This table holds 14 crystals with the antifluorite structure. For each one it gives the volume per atom and elastic constant C11, as calculated with SevenNet-l3i5 in SevenNet.

<table>
<tr><th>crystal</th><th>volume per atom (Å³)</th><th>C11 (GPa)</th></tr>
<tr><td>Mg2Si</td><td>21.44</td><td>90.8</td></tr>
<tr><td>Ca2Si</td><td>30.73</td><td>68.9</td></tr>
<tr><td>Cu2S</td><td>14.26</td><td>113.5</td></tr>
<tr><td>Cu2Te</td><td>19.35</td><td>69.0</td></tr>
<tr><td>Cu2Se</td><td>16.35</td><td>60.6</td></tr>
<tr><td>Co2Si</td><td>12.05</td><td>285.5</td></tr>
<tr><td>Pt2Si</td><td>15.78</td><td>217.9</td></tr>
<tr><td>Ba2Si</td><td>43.88</td><td>46.7</td></tr>
<tr><td>Sr2Si</td><td>37.90</td><td>57.3</td></tr>
<tr><td>Al2Mo</td><td>19.18</td><td>75.0</td></tr>
<tr><td>Ni2Si</td><td>12.50</td><td>205.8</td></tr>
<tr><td>V2Ni</td><td>14.22</td><td>133.9</td></tr>
<tr><td>Ga2Au</td><td>20.02</td><td>75.9</td></tr>
<tr><td>Al2Au</td><td>18.57</td><td>124.0</td></tr>
</table>

The elastic constant C11 and the volume per atom tend to move in opposite ways. A higher elastic constant C11 usually comes with a smaller volume per atom. Cu2Se and Mg2Si are a counterexample. With 90.8 GPa against 60.6 GPa, Mg2Si has the higher elastic constant C11. But its volume per atom is larger: 21.44 Å³, against 16.35 Å³ for Cu2Se. The series Mg2Si 21.44 Å³, Ca2Si 30.73 Å³, Sr2Si 37.90 Å³, Ba2Si 43.88 Å³ replaces one element by heavier members of its group. The volume per atom rises each time. The volume per atom is largest for Ba2Si (43.88 Å³) and smallest for Co2Si (12.05 Å³).